## Computed mean nearest-neighbour distance and density of states near the Fermi level of selected films that contain germanium

The table lists the mean nearest-neighbour distance and density of states near the Fermi level of 9 films that contain germanium, calculated with PBEsol in VASP.

| crystal | crystal structure | film | mean nearest-neighbour distance (Å) | DOS within 0.2 eV of the Fermi level (states/eV per atom) |
|---|---|---|---|---|
| GePb2C(11-20) | R3m | 6.1 Å | 2.185 | 0.32 |
| Ti2Ni2SiGe(100) | Pmn2_1 | 3.7 Å | 2.361 | 0.92 |
| NiIrSiGe(110) | Pmm2 | 9.1 Å | 2.377 | 0.38 |
| MnFeGe4(100) | I422 | 5.8 Å | 2.412 | 0.64 |
| CoGe(110) | CsCl type | 12.2 Å | 2.425 | 0.65 |
| PtIrGe2(100) | Pmn2_1 | 7.4 Å | 2.437 | 0.58 |
| Pt4Si2GeSn(100) | – | 10 Å, Sn at the surface | 2.457 | 0.25 |
| WMoSi3Ge(110) | P4mm | 4.6 Å | 2.528 | 0.78 |
| InGe2(0001) | – | 8 Å, Ge at the surface | 3.015 | 0.75 |

For InGe2(0001), a mean nearest-neighbour distance of 3.015 Å is obtained, the largest in the table. The smallest, 2.185 Å, is obtained for GePb2C(11-20). The density of states near the Fermi level and the mean nearest-neighbour distance do not appear to be related in any clear way here.